### Maximum atomic spin moment, surface energy and mean nearest-neighbour distance for a set of films with (11-20) faces

Set out below are the maximum atomic spin moment, surface energy and mean nearest-neighbour distance of 20 films with (11-20) faces. Every value was calculated with VASP, using PBE.

| crystal | crystal structure | film | max. spin moment of an atom (μB) | surface energy (J/m²) | mean nearest-neighbour distance (Å) |
|---|---|---|---|---|---|
| KGdSeO(11-20) | R3m | 7.7 Å | 6.78 | 0.2 | 2.4543 |
| Ni(11-20) | hcp | 5.0 Å | 0.76 | 2.2 | 2.4028 |
| FeSb(11-20) | NiAs type | 8.0 Å | 2.33 | 1.2 | 2.5600 |
| MgNiO2(11-20) | R-3m | 7.5 Å | 1.53 | 1.9 | 2.0316 |
| Co2Ir(11-20) | CdI2 type | 6.6 Å | 1.90 | 2.4 | 2.4218 |
| Cr2SbAs(11-20) | P-6m2 | 3.8 Å | 3.12 | 0.6 | 2.5333 |
| Ni2Cu(11-20) | CdI2 type | 3.8 Å | 0.71 | 2.0 | 2.3873 |
| EuGe2(11-20) | P6/mmm | 11.0 Å | 6.59 | 0.5 | 2.7500 |
| Co2Pd(11-20) | CdI2 type | 3.9 Å | 1.97 | 1.9 | 2.4043 |
| AlCo(11-20) | R-3m | 6.8 Å | 1.12 | 1.8 | 2.4336 |
| CoCu(11-20) | WC type | 5.0 Å | 1.87 | 1.9 | 2.3835 |
| MnSb(11-20) | NiAs type | 6.1 Å | 3.59 | 1.0 | 2.7103 |
| KNdO2(11-20) | R-3m | 5.4 Å | 2.85 | 0.9 | 2.3845 |
| FePd(11-20) | WC type | 4.1 Å | 3.09 | 1.6 | 2.5130 |
| CrSb(11-20) | NiAs type | 6.0 Å | 3.35 | 1.1 | 2.6939 |
| NiPt(11-20) | WC type | 5.4 Å | 0.90 | 1.9 | 2.4943 |
| GdInN2(11-20) | R-3m | 5.2 Å | 6.76 | 1.7 | 2.2539 |
| ErTlTeSe(11-20) | R3m | 4.3 Å | 2.68 | 0.3 | 2.8852 |
| FeCo(11-20) | WC type | 6.2 Å | 2.89 | 2.1 | 2.3977 |
| MnTe(11-20) | NiAs type | 8.4 Å | 3.89 | 0.4 | 2.7675 |

On the whole, crystals with a larger maximum atomic spin moment have a lower surface energy, though the tendency is not without exceptions. The tendency does not hold for GdInN2(11-20) and ErTlTeSe(11-20). Although the maximum atomic spin moment of GdInN2(11-20) is larger (6.76 μB as against 2.68 μB), its surface energy of 1.7 J/m² is higher than the 0.3 J/m² of ErTlTeSe(11-20). Another case of this kind concerns FeCo(11-20) and AlCo(11-20). Although the maximum atomic spin moment of FeCo(11-20) is larger (2.89 μB, as opposed to 1.12 μB for AlCo(11-20)), its surface energy is higher, namely 2.1 J/m² against 1.8 J/m². For the other crystals the mean maximum atomic spin moment is 3.42 μB, while for the 4 that contain nickel it is 0.97 μB.